Below are 8 crystals that contain vanadium. Their volume per atom, shear modulus and longitudinal speed of sound were calculated with SevenNet-l3i5. The program was SevenNet 0.13.0.

```
crystal             volume per atom (Å³)  shear modulus (GPa)  longitudinal speed of sound (km/s)
Nb2VB6 (R-3m)                      8.963               150.92                                8.96
V4Fe4BiAs3 (P-43m)                15.054                37.16                                5.02
VMo2N3 (R32)                       9.742               113.50                                7.64
Ti2TaVC4 (C2/m)                   10.236               169.15                                8.06
VInSi2O8 (I-4m2)                  10.501                61.08                                7.72
NbV2B6 (R-3m)                      8.468               149.68                                9.35
V6FePd (Pm-3)                     13.237                55.39                                6.05
NbVW2 (P2/m)                      15.936                49.44                                4.86
```

No crystal in the table has a shear modulus above that of Ti2TaVC4, which is 169.15 GPa. No crystal has one below that of V4Fe4BiAs3, which is 37.16 GPa. The longitudinal speed of sound and the shear modulus tend to rise together. There may be exceptions. Not every pair follows the trend. For NbV2B6, the longitudinal speed of sound is 9.35 km/s and the shear modulus is 149.68 GPa. For Ti2TaVC4, they are 8.06 km/s and 169.15 GPa. So NbV2B6 has the higher longitudinal speed of sound but the lower shear modulus.